### A table of computed formation energies for crystals with the rock-salt structure

We calculated the formation energies of 20 crystals with the rock-salt structure with RPA@r2SCAN. The runs were done in VASP. The table below collects the results. Before computing these properties, we relaxed each structure with r2SCAN. The mean atomic mass is not a computed result. It follows directly from the chemical formula.

<table>
<tr><th>crystal</th><th>mean atomic mass (u)</th><th>formation energy (eV/atom)</th></tr>
<tr><td>AlN</td><td>20.49</td><td>-1.4632</td></tr>
<tr><td>BP</td><td>20.89</td><td>0.7151</td></tr>
<tr><td>CaO</td><td>28.04</td><td>-3.2328</td></tr>
<tr><td>CuO</td><td>39.77</td><td>-0.5406</td></tr>
<tr><td>MgSe</td><td>51.64</td><td>-1.5232</td></tr>
<tr><td>SrO</td><td>51.81</td><td>-3.0331</td></tr>
<tr><td>NbS</td><td>62.48</td><td>-0.7041</td></tr>
<tr><td>MoP</td><td>63.46</td><td>0.0044</td></tr>
<tr><td>InN</td><td>64.41</td><td>0.1089</td></tr>
<tr><td>BeTe</td><td>68.31</td><td>0.0420</td></tr>
<tr><td>ZnSe</td><td>72.18</td><td>-0.5929</td></tr>
<tr><td>InP</td><td>72.90</td><td>-0.0635</td></tr>
<tr><td>MgTe</td><td>75.95</td><td>-1.0585</td></tr>
<tr><td>InAs</td><td>94.87</td><td>-0.0996</td></tr>
<tr><td>TaC</td><td>96.48</td><td>-0.7231</td></tr>
<tr><td>TaP</td><td>105.96</td><td>-0.4853</td></tr>
<tr><td>PtS</td><td>113.57</td><td>0.0111</td></tr>
<tr><td>PdTe</td><td>117.01</td><td>-0.2757</td></tr>
<tr><td>HgSe</td><td>139.78</td><td>-0.0834</td></tr>
<tr><td>PbSe</td><td>143.09</td><td>-0.6383</td></tr>
</table>

BP has the highest formation energy in the table, at 0.7151 eV/atom. CaO has the lowest, at -3.2328 eV/atom. The formation energy and the mean atomic mass show no clear relation in this table. The mean formation energy is -2.2688 eV/atom over the 3 crystals that contain oxygen. It is -0.4017 eV/atom over the remaining crystals.